### Calculated volume per atom and density of crystals that contain silicon

In the following table, 18 crystals that contain silicon are compared by their volume per atom and density, as calculated with PET-MAD-S 1.6 in UPET. The chemical formula fixes the mean atomic mass, so this quantity requires no calculation.

| crystal | structure | mean atomic mass (u) | volume per atom (Å³) | density (g/cm³) |
|---|---|---|---|---|
| Zr3Si3N8 | Imm2 | 33.57 | 11.737 | 4.7 |
| Si3PbC4 | Amm2 | 42.44 | 12.220 | 5.8 |
| Co3PtSi2Ge2 | Pm | 71.66 | 13.048 | 9.1 |
| Co2Ni2RuSi10 | I4mm | 41.14 | 13.155 | 5.2 |
| TaVSi2 | Pmmm | 72.02 | 14.234 | 8.4 |
| Pd6SiGe2 | P-62m | 90.21 | 14.690 | 10.2 |
| ZrTi2NbSi8 | Amm2 | 42.05 | 14.909 | 4.7 |
| SiGe2C | Cm | 46.34 | 16.007 | 4.8 |
| TiPtSi | half-Heusler | 90.34 | 16.826 | 8.9 |
| ZrHfSi2 | P2_1/m | 81.47 | 17.309 | 7.8 |
| CaIrSi3 | I4mm | 63.31 | 17.398 | 6.0 |
| ScZr3Si4 | Imm2 | 53.87 | 17.757 | 5.0 |
| ZnSiP2 | I-42d | 38.85 | 18.939 | 3.4 |
| Si7Ge | Cm | 33.65 | 20.452 | 2.7 |
| SiGeAs2O | Cc | 53.31 | 20.811 | 4.3 |
| SiGe4 | C2/m | 63.72 | 22.299 | 4.7 |
| SiSnPb2Sb4 | I-4 | 131.03 | 28.043 | 7.8 |
| HfSiTe4 | Cmc2_1 | 119.50 | 30.143 | 6.6 |

There is a general tendency for the density to be higher when the mean atomic mass is higher. The tendency does not hold for SiGe4 and Si3PbC4: SiGe4 has the higher mean atomic mass of the two, 63.72 u against 42.44 u, but its density, 4.7 g/cm³, is lower than that of Si3PbC4, 5.8 g/cm³. Despite heavier atoms, SiGe4 is less dense than Si3PbC4. Its volume per atom of 22.299 Å³, compared with 12.220 Å³ for Si3PbC4, accounts for this, since density is mean atomic mass over volume per atom. Values of the density extend from 10.2 g/cm³ in the case of Pd6SiGe2 to 2.7 g/cm³ in the case of Si7Ge.